Worked example: maximum gap near the Fermi level, defect formation energy and outward shift of the neighbours of point defects in crystals that contain indium

This table gives calculated values of maximum gap near the Fermi level, defect formation energy and outward shift of the neighbours for 8 point defects in crystals that contain indium. The calculations were done with PBE in VASP.

| crystal | crystal structure | defect | max. gap near the Fermi level (eV) | defect formation energy (eV) | mean outward shift of neighbours (Å) |
|---|---|---|---|---|---|
| Zn2Al3InO8 | Cm | Al vacancy (site 1 of 3), cell of 27 atoms | 1.93 | 11.03 | 0.2 |
| AlGaIn2P4 | P-42m | In-on-Ga antisite, cell of 32 atoms | 1.22 | 0.32 | 0.1 |
| GaInSb2 | R3m | Sb vacancy (next to 3 Ga and 1 In), cell of 27 atoms | 0.23 | 2.44 | 0.1 |
| ScInN2 | R-3m | Sc-on-In antisite, cell of 28 atoms | 1.74 | −4.38 | −0.1 |
| AlGa2In3P6 | P3m1 | Al-on-In antisite (site 3 of 3), cell of 36 atoms | 0.80 | −0.92 | −0.1 |
| GaIn3P4 | P-4m2 | P vacancy (next to 4 In), +1.6% biaxial strain in the (001) plane, cell of 31 atoms | 0.59 | 2.43 | −0.2 |
| In2AsP | P-4m2 | P vacancy, cell of 31 atoms | 0.54 | 2.51 | −0.2 |
| InCu7O4 | P2/m | O vacancy (3-fold site), cell of 23 atoms | 0.45 | 2.35 | −0.2 |

Knowing the maximum gap near the Fermi level of a crystal in this table tells us little about its defect formation energy.